Computed distance to the site's neighbours and maximum atomic spin moment of some point defects in crystals that contain chromium

Calculations with PBE in GPAW 26.7.0 give the distance to the site's neighbours and maximum atomic spin moment of the 12 point defects in crystals that contain chromium collected in the table.

| crystal | crystal structure | defect | mean distance to neighbours (Å) | max. spin moment of an atom (μB) |
|---|---|---|---|---|
| CrGeTe3 | – | Sc-doped, sheet, cell of 30 atoms | 2.95 | 2.86 |
| Cr2Se3 | R-3 | 25% Sn | 2.78 | 2.82 |
| Cr2CuSe4 | spinel | In-doped, cell of 28 atoms | 2.59 | 2.74 |
| ZrCrAgSe4 | P2/m | Co-doped, cell of 28 atoms | 2.49 | 2.76 |
| LaCrGe3 | P6_3/mmc | 25% Mn | 2.48 | 1.42 |
| CrCl3 | – | Ti-doped, sheet, cell of 32 atoms | 2.42 | 2.76 |
| TiCrB | P-62m | 16.7% Cl | 2.35 | 1.00 |
| Ti3Cr3Al2C4 | P3m1 | 16.7% Nb | 2.23 | 1.43 |
| MnCrTl2Cl6 | P4/mmm | 16.7% O | 2.19 | 4.20 |
| Ti2CrN3 | P-3m1 | 25% W | 2.17 | 2.28 |
| SrCrO2 | P4/mmm | Sb-doped, cell of 32 atoms | 2.15 | 2.96 |
| Mn2CrO6 | – | Fe-doped, sheet, cell of 36 atoms | 1.91 | 2.80 |

Knowing the maximum atomic spin moment of a crystal in this table tells us little about its distance to the site's neighbours. Averaged over the 3 crystals that contain titanium, the maximum atomic spin moment is 1.57 μB. Over the remaining crystals it is 2.81 μB. Although Co-doped ZrCrAgSe4 and Fe-doped Mn2CrO6 are almost alike in maximum atomic spin moment (2.76 μB against 2.80 μB), they are clearly apart in distance to the site's neighbours, with 2.49 Å and 1.91 Å.